## On the density, electron mean free path at 300 K and lattice parameter a of crystals of space group I4mm

The table below lists the density, electron mean free path at 300 K and lattice parameter a of 8 crystals of space group I4mm, all calculated at the r2SCAN level with the unnamed code.

```
crystal    density (g/cm³)  electron mean free path at 300 K (nm)  a (Å)
TaWMo               15.557                                     26   3.19
SnP                  5.557                                     15   3.84
SnSb                 6.569                                     13   4.23
SnAs                 6.445                                     13   3.97
SrMg2AlIn            3.436                                      9   4.64
SrNiGe3              6.371                                      8   4.36
SrIrGe3              8.162                                      8   4.48
BaGa3Pt              8.237                                      6   4.52
```

Taken as a whole, the table shows the electron mean free path at 300 K decreasing as the lattice parameter a increases, albeit not in every case. The tendency does not hold for SrMg2AlIn and SrNiGe3. Although the lattice parameter a of SrMg2AlIn is larger (4.64 Å as against 4.36 Å), its electron mean free path at 300 K of 9 nm is longer than the 8 nm of SrNiGe3. Averaged over the 3 crystals that contain strontium, the electron mean free path at 300 K is 8 nm, compared with 15 nm for the others.